This table gives calculated values of the density and volume per atom for 9 crystals that contain lanthanum. The calculations used LDA and were carried out in VASP.

```
crystal              density (g/cm³)  volume per atom (Å³)
LaInPt (P-62m)                  11.0                 22.63
LaAgSb2 (P4/nmm)                 8.2                 24.93
LaNi2Ge2 (I4/mmm)                8.1                 16.45
LaAg (CsCl type)                 8.0                 25.65
LaCuSb2 (P4/nmm)                 7.9                 23.47
La3In (P-4m2)                    7.5                 29.55
LaSb (rock salt)                 6.6                 32.81
LaBi (zinc blende)               6.1                 47.23
LaMg2 (cubic Laves)              4.0                 25.96
```

A higher density is, for the most part, accompanied by a smaller volume per atom. A counterexample is provided by LaSb and LaMg2. With a density of 6.6 g/cm³, LaSb exceeds the 4.0 g/cm³ of LaMg2 in this respect, yet its volume per atom is larger: 32.81 Å³, as opposed to 25.96 Å³ for LaMg2. Although LaSb has the larger volume per atom, it is the denser of the two, because its atoms are heavier on average: 130.34 u against 62.51 u for LaMg2. Since density equals the mean atomic mass divided by the volume per atom, this difference in mass accounts for the result. The volume per atom ranges from 16.45 Å³ for LaNi2Ge2 to 47.23 Å³ for LaBi.